## Crystals of space group Pmn2_1: volume per atom and density

For 16 crystals of space group Pmn2_1, the volume per atom and density were calculated with LDA using Quantum ESPRESSO, and the results are given below. Mean atomic masses were taken from the formulas and did not come from the calculations.

```
crystal   volume per atom (Å³)  density (g/cm³)  mean atomic mass (u)
AlHO2                    6.782             3.67                 15.00
Na3FeO4                 11.863             3.30                 23.60
Al2AsP                  21.168             3.13                 39.96
TaVO4                   10.521             7.78                 49.31
GaInN2                  12.909             6.84                 53.14
HfTi3Si4                14.706             6.13                 54.30
NiPdSi2                 12.961             7.09                 55.32
Ni4SiGe3                12.437             8.02                 60.09
GaInP2                  22.000             4.65                 61.62
In2PN                   19.234             5.93                 68.66
YVAs4                   17.843             6.82                 73.26
GaInAs2                 24.607             5.64                 83.60
ZrHfAs4                 18.120             8.70                 94.90
GaInSb2                 30.426             5.84                107.02
IrSbS                   18.656            10.27                115.35
Pb2SeS                  26.196             8.33                131.36
```

A higher mean atomic mass generally went together with a larger volume per atom. Ni4SiGe3 was an exception when compared with Al2AsP. Its mean atomic mass was higher, 60.09 u against 39.96 u, and yet its volume per atom was smaller, 12.437 Å³ against 21.168 Å³. The comparison of ZrHfAs4 with GaInP2 gave another exception. ZrHfAs4 had the higher mean atomic mass, at 94.90 u against 61.62 u, and yet its volume per atom was smaller, at 18.120 Å³ against 22.000 Å³. The mean volume per atom was 9.722 Å³ for the 3 crystals that contain oxygen, and 19.328 Å³ for the rest. GaInSb2 had the largest volume per atom in the table (30.426 Å³), and AlHO2 had the smallest volume per atom (6.782 Å³).

The calculations used LDA, which usually gives slightly smaller volumes than measured and hence slightly higher densities.